# Films that contain manganese: calculated maximum atomic spin moment and density of states near the Fermi level

For 8 films that contain manganese, the maximum atomic spin moment and density of states near the Fermi level given in the table were obtained from WC calculations performed with FLEUR MaX-R8.1. Structural relaxation preceded these calculations and was done with PBE.

| crystal | crystal structure | film | max. spin moment of an atom (μB) | DOS within 0.2 eV of the Fermi level (states/eV per atom) |
|---|---|---|---|---|
| MnFeNi2(110) | P4/mmm | 7.4 Å | 3.85 | 0.9 |
| MnZn(110) | CsCl type | 17.0 Å | 3.49 | 0.7 |
| MnAl2Cu(110) | P4/mmm | 8.0 Å | 3.07 | 0.6 |
| MnPt3(111) | Cu3Au type | 6.8 Å | 4.06 | 1.1 |
| MnNi2Mo(001) | – | 11 Å, Mn at the surface | 3.85 | 1.2 |
| MnNi2(110) | – | 8 Å, Ni at the surface | 3.77 | 1.2 |
| MnO(001) | rock salt | 13.3 Å | 4.33 | 0.4 |
| MnFeNi(110) | – | 8 Å, Fe at the surface | 3.64 | 1.2 |

Among the crystals in the table, MnO(001) has the largest maximum atomic spin moment (4.33 μB), whereas MnAl2Cu(110) has the smallest (3.07 μB). The density of states near the Fermi level does not follow the maximum atomic spin moment in any evident way across this set.